**Computed values of Young's modulus and formation energy for crystals that contain nickel**

The table below lists the Young's modulus and formation energy of 9 crystals that contain nickel, as calculated with PET-OMat-S in UPET 0.3.1.

```
crystal       structure  Young's modulus (GPa)  formation energy (eV/atom)
NiIr2RuSi8         Pmmm                  104.0                      −0.419
GaNi2As          Pmc2_1                  132.3                      −0.316
Al3NiCu3             Cm                  111.7                      −0.301
Mg2CoNi4RhC2     I4/mmm                  198.2                      −0.180
Cd3Ni4Ge3          P2/m                  106.7                      −0.119
Ni3Cu2AgSn2        Pmm2                   97.5                      −0.033
ZnNi2Re            Pmmm                  194.6                      −0.011
Fe5NiTe6          P-3m1                   80.0                       0.044
Fe2Ni3Ru3          Pmmm                  257.8                       0.104
```

The highest Young's modulus in the table is found for Fe2Ni3Ru3, at 257.8 GPa, and the lowest Young's modulus for Fe5NiTe6, at 80.0 GPa. When the Young's modulus is compared with the formation energy, no consistent pattern is found for these crystals.